**Results for the volume per atom and density of elemental crystals**

For 6 elemental crystals, the volume per atom and density were computed at the PBEsol0 level with VASP 6.6.1. The values are given in the table.

| crystal | volume per atom (Å³) | density (g/cm³) |
|---|---|---|
| Mg (hcp) | 22.28 | 1.8 |
| Si (diamond) | 19.90 | 2.3 |
| Al (fcc) | 16.19 | 2.8 |
| Si (I4_1/amd) | 14.74 | 3.2 |
| C (diamond) | 5.52 | 3.6 |
| Ag (fcc) | 16.94 | 10.6 |

Crystals with a larger volume per atom mostly showed a lower density. Against this tendency, the volume per atom of Ag (16.94 Å³) exceeded that of Si (I4_1/amd) (14.74 Å³), while the density of Ag, at 10.6 g/cm³, was higher than that of Si (I4_1/amd), at 3.2 g/cm³.

Despite a larger volume per atom, Ag was denser than Si (I4_1/amd). This was explained by the heavier atoms of Ag, with a mean atomic mass of 107.9 u compared with 28.1 u, as density is mean atomic mass over volume per atom. The extremes of the volume per atom were 22.28 Å³ for Mg and 5.52 Å³ for C.